The values in the following table, the density and net spin moment per atom of 11 crystals that contain cobalt, were obtained from PBE calculations in VASP 6.6.1.

| crystal | structure | density (g/cm³) | net moment per atom (μB) |
|---|---|---|---|
| CoAg | Pmmn | 9.47 | 0.9 |
| Co3Ni4Cu3 | P4mm | 8.94 | 0.7 |
| MnCo2Ni | Pmm2 | 8.64 | 1.4 |
| AlCdCoRu | P4mm | 8.57 | 0.3 |
| Co3NiB2 | Fmm2 | 8.20 | 0.5 |
| Nd2CoO4 | I4/mmm | 7.67 | 1.1 |
| CoSe2 | Pa-3 | 7.21 | 0.3 |
| Co3Sn2S2 | R-3m | 7.20 | 0.1 |
| La2FeCoO6 | P4/mmm | 7.10 | 0.4 |
| CdCoO3 | Pnma | 7.03 | 0.3 |
| MgCoO2 | Pmmm | 5.04 | 0.0 |

- The largest net spin moment per atom belongs to MnCo2Ni (1.4 μB) and the smallest to MgCoO2 (0.0 μB).
- On the whole, the density is higher where the net spin moment per atom is larger, although the rule is not strict.
- Not every pair fits, however. Compared with CoAg, MnCo2Ni has the larger net spin moment per atom, 1.4 μB against 0.9 μB, and still its density of 8.64 g/cm³ is lower than the 9.47 g/cm³ of CoAg.
- Among the crystals, 3 contain nickel. Their net spin moment per atom averages 0.9 μB, while that of the others averages 0.4 μB.